Calculated elastic constant C12, minimum optical phonon frequency, volume per atom and formation energy of crystals that contain silicon

Using UPET with PET-OMat-S, I obtained the elastic constant C12, minimum optical phonon frequency, volume per atom and formation energy of 8 crystals that contain silicon, listed in the table below.

```
crystal             C12 (GPa)  min. optical phonon at Γ (cm⁻¹)  volume per atom (Å³)  formation energy (eV/atom)
MgSi2GeAs4 (I-4)         49.9                               61                  24.2                      −0.054
BaCaSi4 (P-3m1)          43.1                              101                  23.5                      −0.338
Si6Ge7Pb2C (P3m1)        45.3                               19                  22.7                       0.316
Pd4SiGe3 (R3)           113.5                               64                  15.8                      −0.363
NiPd2PtSi2 (P-4m2)      134.2                              105                  15.0                      −0.570
NiPd2PtSi2 (P3m1)       152.6                               93                  14.6                      −0.546
Si5C3 (P-43m)            96.5                              261                  12.7                       0.137
Cr6GaSi (R-3m)           85.6                              153                  12.5                      −0.059
```

Looking at the elastic constants C12 and formation energies together, a higher elastic constant C12 is mostly accompanied by a lower formation energy. This does not hold for Si5C3 and BaCaSi4. Although the elastic constant C12 of Si5C3 is higher (96.5 GPa compared with 43.1 GPa), its formation energy of 0.137 eV/atom is higher than the −0.338 eV/atom of BaCaSi4. The 3 crystals that contain palladium have a mean elastic constant C12 of 133.4 GPa, compared with 64.1 GPa for the others.